### Crystals that contain aluminium: volume per atom, minimum optical phonon frequency and band gap

I calculated the volume per atom, minimum optical phonon frequency and band gap of 8 crystals that contain aluminium with TPSS in VASP, and the table below lists the results.

```
crystal               volume per atom (Å³)  min. optical phonon at Γ (cm⁻¹)  band gap (eV)
Al2Pd (antifluorite)                 17.24                           240.66            0.0
Al2Pt (antifluorite)                 17.32                           234.06            0.0
ScAlN2 (R-3m)                         9.96                           218.49            0.8
Al4SbAs3 (P-43m)                     24.82                            83.20            0.8
AlAs (wurtzite)                      23.25                            70.26            1.9
GaAlSb2 (P-4m2)                      29.66                            67.51            0.5
Al2SbAs (R3m)                        26.49                            58.67            0.6
MgAlSe2I (P2/m)                      28.06                            45.94            1.3
```

- I see a tendency for the volume per atom to be smaller where the minimum optical phonon frequency is higher.
- Al2Pd and ScAlN2 do not fit the trend: minimum optical phonon frequency 240.66 cm⁻¹ against 218.49 cm⁻¹, yet volume per atom 17.24 Å³ against 9.96 Å³, so the volume per atom of Al2Pd is larger.
- I get the lowest minimum optical phonon frequency for MgAlSe2I (45.94 cm⁻¹) and the highest minimum optical phonon frequency for Al2Pd (240.66 cm⁻¹).
- The 3 crystals that contain antimony have a mean minimum optical phonon frequency of 69.79 cm⁻¹, the others one of 161.88 cm⁻¹.